# Crystals of space group P-4m2 that contain arsenic and their Debye temperature and lattice parameter a

The table lists 8 crystals of space group P-4m2 that contain arsenic. For each crystal it gives the Debye temperature and lattice parameter a. All values were calculated with PET-OMat-S+D3(BJ) in UPET.

| crystal | elastic Debye temperature (K) | a (Å) |
|---|---|---|
| AlGaIn2As4 | 273.02 | 4.1604 |
| AlInAs2 | 287.16 | 4.1588 |
| Ga4Sb2AsP | 293.40 | 4.1372 |
| Ga3InAs4 | 284.10 | 4.0896 |
| GaAlAs2 | 348.05 | 4.0173 |
| ZrTiCo2As2 | 472.78 | 4.0020 |
| Ga2AsP | 362.81 | 3.9324 |
| Al4AsP3 | 484.02 | 3.8931 |

Crystals with a higher Debye temperature mostly have a smaller lattice parameter a. This is a tendency, not a strict rule. Compare AlInAs2 with Ga3InAs4. The Debye temperature is higher for AlInAs2, at 287.16 K against 284.10 K. The lattice parameter a of AlInAs2, 4.1588 Å, is nevertheless larger than that of Ga3InAs4, 4.0896 Å.

The mean Debye temperature is 281.43 K for the 3 crystals that contain indium. It is 392.21 K for the others. The Debye temperature ranges from 273.02 K to 484.02 K. The low end is AlGaIn2As4. The high end is Al4AsP3.